For 12 crystals of space group Cmmm that contain chromium, the lattice parameter c and mean nearest-neighbour distance were calculated with PBEsol using GPAW. The results are given in the table.

```
crystal   c (Å)  mean nearest-neighbour distance (Å)
CrMo      4.172                                2.571
TaCr      4.139                                2.591
CrPt5     3.898                                2.700
Cr2MoO9   3.671                                1.807
NbCrSe4   3.517                                2.457
CrNi5     3.487                                2.437
NbCrS4    3.357                                2.328
VCrS4     3.242                                2.273
CrRhS2O2  3.175                                2.070
CrPbO4    3.131                                1.949
Cr2AlB2   2.905                                2.012
Cr4CN3    2.866                                2.006
```

Among the listed crystals, the lattice parameter c is largest for CrMo (4.172 Å) and smallest for Cr4CN3 (2.866 Å). With some exceptions, the crystals with a larger lattice parameter c are also those with a larger mean nearest-neighbour distance. Compared with VCrS4, Cr2MoO9 has a larger lattice parameter c (3.671 Å against 3.242 Å) and nevertheless a smaller mean nearest-neighbour distance (1.807 Å against 2.273 Å).